## Crystals of space group Pm-3 that contain molybdenum: Young's modulus, minimum optical phonon frequency, elastic constant C12 and lattice parameter a

For 7 crystals of space group Pm-3 that contain molybdenum, the Young's modulus, minimum optical phonon frequency, elastic constant C12 and lattice parameter a below were calculated with PET-OMat-S in UPET 0.3.1.

```json
[
  {"crystal": "PtIrMo6", "Young's modulus (GPa)": 212, "min. optical phonon at Γ (cm⁻¹)": 93.0, "C12 (GPa)": 191.13, "a (Å)": 4.9921},
  {"crystal": "NiRuMo6", "Young's modulus (GPa)": 248, "min. optical phonon at Γ (cm⁻¹)": 129.3, "C12 (GPa)": 177.68, "a (Å)": 4.9271},
  {"crystal": "CoRhMo6", "Young's modulus (GPa)": 234, "min. optical phonon at Γ (cm⁻¹)": 121.2, "C12 (GPa)": 175.17, "a (Å)": 4.9262},
  {"crystal": "CoAgMo6", "Young's modulus (GPa)": 172, "min. optical phonon at Γ (cm⁻¹)": 88.7, "C12 (GPa)": 159.24, "a (Å)": 4.9657},
  {"crystal": "CoNiMo6", "Young's modulus (GPa)": 243, "min. optical phonon at Γ (cm⁻¹)": 116.0, "C12 (GPa)": 153.80, "a (Å)": 4.8765},
  {"crystal": "AlPtMo6", "Young's modulus (GPa)": 233, "min. optical phonon at Γ (cm⁻¹)": 103.2, "C12 (GPa)": 143.10, "a (Å)": 4.9901},
  {"crystal": "AlGaMo6", "Young's modulus (GPa)": 256, "min. optical phonon at Γ (cm⁻¹)": 135.4, "C12 (GPa)": 136.47, "a (Å)": 4.9600}
]
```

- At 135.4 cm⁻¹, the minimum optical phonon frequency of AlGaMo6 is the highest. At 88.7 cm⁻¹, that of CoAgMo6 is the lowest.
- As a tendency, the Young's modulus is higher where the minimum optical phonon frequency is higher.
- CoRhMo6 breaks this tendency: its minimum optical phonon frequency is higher than that of CoNiMo6 (121.2 cm⁻¹ against 116.0 cm⁻¹), yet its Young's modulus is lower (234 GPa against 243 GPa).